Calculated effective electron mass, shear modulus, bulk modulus and mean nearest-neighbour distance for crystals that contain phosphorus

This table covers 13 crystals that contain phosphorus. Listed are effective electron mass, shear modulus, bulk modulus and mean nearest-neighbour distance, calculated at the r2SCAN+D3(BJ) level with the unnamed code.

| crystal | electron mass (mₑ) | shear modulus (GPa) | bulk modulus (GPa) | mean nearest-neighbour distance (Å) |
|---|---|---|---|---|
| Al3AsP2 (P3m1) | 0.32 | 49.49 | 88 | 2.375 |
| BeSnP2 (I-42d) | 0.33 | 56.16 | 82 | 2.264 |
| Al2AsP (R3m) | 0.32 | 48.42 | 85 | 2.389 |
| In4AsP3 (Cm) | 0.06 | 33.00 | 68 | 2.554 |
| AsPN2F4 (Cm) | 0.83 | 6.71 | 16 | 1.607 |
| CdSnP2 (I-42d) | 0.08 | 31.62 | 68 | 2.525 |
| PH2C8OF3 (P-1) | 3.30 | 5.93 | 13 | 1.305 |
| PH13C16O2 (P-1) | 2.23 | 5.74 | 13 | 1.186 |
| Cd2AsPSe6 (R3) | 0.22 | 15.93 | 28 | 2.363 |
| In2AsP (R3m) | 0.04 | 31.60 | 65 | 2.574 |
| Al3In3SbAs3P2 (P31m) | 0.11 | 35.13 | 69 | 2.486 |
| Al3Ga2InP6 (P31m) | 0.31 | 49.09 | 88 | 2.369 |
| PH2C8SF3 (P-1) | 3.22 | 7.04 | 14 | 1.338 |

Values of effective electron mass range from 0.04 mₑ for In2AsP to 3.30 mₑ for PH2C8OF3. The table shows a tendency for effective electron mass to be smaller where mean nearest-neighbour distance is larger. The tendency does not hold for Al2AsP and Cd2AsPSe6. With mean nearest-neighbour distance values of 2.389 Å and 2.363 Å, the effective electron mass of Al2AsP is larger: 0.32 mₑ against 0.22 mₑ. The 3 crystals that contain carbon have a mean effective electron mass of 2.92 mₑ. The others average 0.26 mₑ.